Worked example with crystals that contain silicon: formation energy, density and mean nearest-neighbour distance

Here we look at 7 crystals that contain silicon. For each one, the table gives the formation energy, density and mean nearest-neighbour distance as calculated with SevenNet-0 using SevenNet.

| crystal | formation energy (eV/atom) | density (g/cm³) | mean nearest-neighbour distance (Å) |
|---|---|---|---|
| Si4Sn (Cm) | 0.08 | 3.378 | 2.40 |
| Si9Ge (I-4) | 0.00 | 2.612 | 2.37 |
| Pd8SiPb3 (P-6m2) | −0.30 | 11.732 | 2.64 |
| LaIrSi3 (I4mm) | −0.86 | 7.511 | 2.54 |
| ZrSiSn2O8 (P3m1) | −2.10 | 2.534 | 1.80 |
| HfSi2SnO8 (Pmmm) | −2.38 | 6.352 | 1.89 |
| TiSiO4 (C222_1) | −2.94 | 1.989 | 1.69 |

Looking down the column, Si4Sn has the highest formation energy in the table (0.08 eV/atom), while TiSiO4 has the lowest (−2.94 eV/atom). As a general pattern, the formation energy tends to be higher where the mean nearest-neighbour distance is larger. Some crystals may not follow it. Not every pair follows it. Compare Pd8SiPb3 and Si4Sn: the mean nearest-neighbour distance of Pd8SiPb3 is 2.64 Å, that of Si4Sn is 2.40 Å, but for the formation energy we find −0.30 eV/atom for Pd8SiPb3 and 0.08 eV/atom for Si4Sn, so the formation energy of Pd8SiPb3 is lower. The 3 crystals that contain oxygen have a mean formation energy of −2.47 eV/atom. For the others, the mean is −0.27 eV/atom.